## Calculated density of states near the Fermi level and work function of films with (001) faces that contain germanium

The table lists the density of states near the Fermi level and work function of 8 films with (001) faces that contain germanium. All values were calculated with LDA in Quantum ESPRESSO 7.5. Before the calculations, each structure was relaxed with PBEsol.

```
crystal              crystal structure                     film  DOS within 0.2 eV of the Fermi level (states/eV per atom)  work function (eV)
Al2Pt3Ge(001)                        –   7 Å, Ge at the surface                                                      0.383               4.896
CoPtSiGe(001)                     P2_1                   11.0 Å                                                      0.431               5.405
PtGe(001)                         Pnma                    6.1 Å                                                      0.435               4.865
HfTa2Ga2Si2Ge2(001)                  –  13 Å, Ga at the surface                                                      0.448               4.353
HfTa2Si4Ge2(001)                     –  13 Å, Si at the surface                                                      0.500               4.493
MoSiGe(001)                          –   8 Å, Ge at the surface                                                      0.579               4.645
TiSiGe(001)                       C2/c                    4.3 Å                                                      0.783               4.189
TiGe2(001)                        Fddd                    6.5 Å                                                      1.060               4.324
```

The range of work function runs from 4.189 eV for TiSiGe(001) up to 5.405 eV for CoPtSiGe(001). The work function mostly goes down as the density of states near the Fermi level goes up. Compare MoSiGe(001) and HfTa2Ga2Si2Ge2(001). The density of states near the Fermi level is 0.579 states/eV per atom for MoSiGe(001) and 0.448 states/eV per atom for HfTa2Ga2Si2Ge2(001), so MoSiGe(001) has the higher density of states near the Fermi level. Still, its work function of 4.645 eV is larger than the 4.353 eV of HfTa2Ga2Si2Ge2(001). Averaged over the 3 crystals that contain platinum, the work function is 5.055 eV. For the others it is 4.401 eV.